### Results for crystals of space group Amm2: band gaps

For 13 crystals of space group Amm2, the band gaps were calculated with HSE06@PBE, using GPAW 26.7.0, and are summarised in the table. Structures relaxed previously with PBEsol were used for these calculations. Mean atomic masses are given for reference and were obtained from the formulae, not from the calculations.

| crystal | mean atomic mass (u) | band gap (eV) |
|---|---|---|
| K2TaNbO6 | 44.80 | 5.881 |
| AlB3N4 | 14.43 | 4.655 |
| K3TaNbSbO9 | 43.79 | 4.131 |
| ZrHfSn2Pb4O12 | 76.40 | 3.438 |
| TaGe2BiO6 | 63.12 | 3.119 |
| TaSn2BiO6 | 72.33 | 3.070 |
| RbTlAu2O4 | 93.47 | 2.859 |
| Cs2PtI3Cl | 125.29 | 2.558 |
| Mg3ZnSO3 | 27.29 | 2.406 |
| BeSiCO | 16.28 | 1.785 |
| GaInP2 | 61.62 | 1.637 |
| Li4P3C2N | 15.87 | 0.962 |
| GaTlTeSe | 120.17 | 0.764 |

No clear relation between the band gap and the mean atomic mass is found in this table. If the table is divided, the 4 crystals that contain tantalum give a mean band gap of 4.050 eV, and the others give 2.340 eV. For K2TaNbO6, a band gap of 5.881 eV is obtained, the largest in the table. The smallest, 0.764 eV, is obtained for GaTlTeSe.